Below are 10 crystals of the CdI2 type. Their band gaps were calculated with HSE06. The program was VASP. The crystal structures were relaxed beforehand with r2SCAN+D3(BJ). The mean atomic mass comes from the formula alone. No calculation was needed for it.

| crystal | mean atomic mass (u) | band gap (eV) |
|---|---|---|
| RuSe2 | 86.3 | 0.0 |
| PtSe2 | 117.7 | 0.0 |
| ZrTe2 | 115.5 | 0.0 |
| PtTe2 | 150.1 | 0.0 |
| ZrSe2 | 83.1 | 1.0 |
| HfSe2 | 112.1 | 1.2 |
| SnSe2 | 92.2 | 1.3 |
| ZrS2 | 51.8 | 1.7 |
| HfS2 | 80.9 | 1.8 |
| SnO2 | 50.2 | 3.5 |

The mean atomic mass and the band gap tend to move in opposite directions. There may be exceptions. The tendency does not hold for HfSe2 and RuSe2. The mean atomic mass of HfSe2 is 112.1 u, that of RuSe2 is 86.3 u. The band gap of HfSe2 is 1.2 eV, that of RuSe2 is 0.0 eV, so it is larger for HfSe2. The series ZrS2 1.7 eV, ZrSe2 1.0 eV, ZrTe2 0.0 eV replaces one element by the next one down the group. Each step lowers the band gap.